# Bulk moduli across crystals that contain yttrium

This page collects 9 crystals that contain yttrium together with their bulk moduli, which we calculated with r2SCAN using the unnamed code. Note on the columns: the mean atomic mass follows from the formula alone and does not depend on the calculations.

| crystal | bulk modulus (GPa) | mean atomic mass (u) |
|---|---|---|
| YB6 (CaB6 type) | 179 | 22 |
| YC2 (I4/mmm) | 114 | 38 |
| YSi (Cmcm) | 93 | 58 |
| YSi2 (AlB2 type) | 89 | 48 |
| YSi2 (P6/mmm) | 89 | 48 |
| YAl3 (Pm-3m) | 82 | 42 |
| YGa2 (AlB2 type) | 80 | 76 |
| YCu (CsCl type) | 75 | 76 |
| YTe (rock salt) | 66 | 108 |

- The bulk modulus ranges from 66 GPa for YTe up to 179 GPa for YB6.
- Crystals with a higher bulk modulus mostly have a lower mean atomic mass, although the trend is not strict.
- The tendency does not hold for YSi and YAl3. Although the bulk modulus of YSi is higher (93 GPa against 82 GPa), its mean atomic mass is higher than that of YAl3 (58 u against 42 u).